Using VASP at the PBEsol level, the outward shift of the neighbours and maximum shift of a host atom were obtained for 15 point defects in crystals that contain antimony. They are listed below.

```
crystal     crystal structure                                                                                       defect  mean outward shift of neighbours (Å)  max. shift of a host atom (Å)
In4Sb3P                  Pmm2                                                  In vacancy (next to 4 Sb), cell of 31 atoms                                 -0.55                          0.556
Ga2SbP                    R3m                                          Ga vacancy (next to 1 P and 3 Sb), cell of 31 atoms                                 -0.37                          0.423
Al2GaSb3                 P3m1                                                   Ga vacancy (site 2 of 2), cell of 35 atoms                                 -0.36                          0.374
Ga6Sb3As2P                 Pm                                                   Ga vacancy (site 5 of 6), cell of 23 atoms                                 -0.35                          0.401
AlGa4Sb5                  R3m                                                   Ga vacancy (site 3 of 4), cell of 29 atoms                                 -0.34                          0.406
AlGa5Sb6                 C222                                                   Ga vacancy (site 2 of 3), cell of 23 atoms                                 -0.31                          0.349
Al5In3Sb8                  Pm                                            Al-on-Sb antisite (site 8 of 8), cell of 32 atoms                                 -0.10                          0.173
Sb4Te4SeS                   –                                            Sb vacancy (site 4 of 4), sheet, cell of 19 atoms                                 -0.07                          1.404
Y2CuAuSb4               P-4m2                                                           Cu-on-Y antisite, cell of 32 atoms                                 -0.01                          0.232
AlGa2InSb4               Pmm2  Al-on-Ga antisite (site 1 of 2), −2.25% biaxial strain in the (100) plane, cell of 32 atoms                                  0.01                          0.016
La2BiSb                  R-3m                                                          Bi-on-Sb antisite, cell of 28 atoms                                  0.03                          0.031
AlInSbN                  P3m1                                            Sb-on-In antisite (3-fold site), cell of 32 atoms                                  0.06                          0.061
BiSbTe3                     –                                                   Te-on-Sb antisite, sheet, cell of 20 atoms                                  0.08                          0.339
Al2SbAs                  C222                                            Sb-on-As antisite (site 2 of 2), cell of 24 atoms                                  0.14                          0.141
InAlSb2                Pmn2_1                                                          Sb-on-Al antisite, cell of 32 atoms                                  0.25                          0.317
```

Of all the entries, the Sb-on-Al antisite in InAlSb2 has the largest outward shift of the neighbours, at 0.25 Å. The smallest is that of the In vacancy in In4Sb3P, at -0.55 Å. On the whole, the outward shift of the neighbours is smaller where the maximum shift of a host atom is larger. The Sb vacancy in Sb4Te4SeS and the Ga vacancy in Al2GaSb3 go against this: the Sb vacancy in Sb4Te4SeS has the larger maximum shift of a host atom (1.404 Å against 0.374 Å), yet its outward shift of the neighbours is larger (-0.07 Å against -0.36 Å). Splitting the table, the 3 crystals that contain phosphorus average -0.42 Å in outward shift of the neighbours, while the others average -0.05 Å.